Sheets that contain tellurium compared by ionisation energy and electron affinity

We calculated the ionisation energy and electron affinity for 7 sheets that contain tellurium, using r2SCAN+rVV10 in VASP, and collected the results in the table that follows. The starting point is a set of structures relaxed with PBE+D3(BJ), a different method from the one behind these results.

\begin{tabular}{lrrr}
\hline
crystal & form & ionisation energy (eV) & electron affinity (eV) \\
\hline
Mo2TeS3 & 2 layers & 6.08 & 4.886 \\
Bi2Te3 & single layer & 5.60 & 4.245 \\
Al2TeSe & 2 layers & 5.57 & 3.868 \\
Bi4Te3S3 & 2 layers & 5.28 & 5.003 \\
InTe & 2 layers & 5.28 & 4.001 \\
Sb2TeSe2 & 3 layers & 5.11 & 4.627 \\
Sb2Te2Se & 3 layers & 4.67 & 4.330 \\
\hline
\end{tabular}

Bi4Te3S3 comes out with the largest electron affinity in the table, 5.003 eV, while Al2TeSe has the smallest, 3.868 eV. As far as this table goes, the electron affinity and the ionisation energy have no clear connection.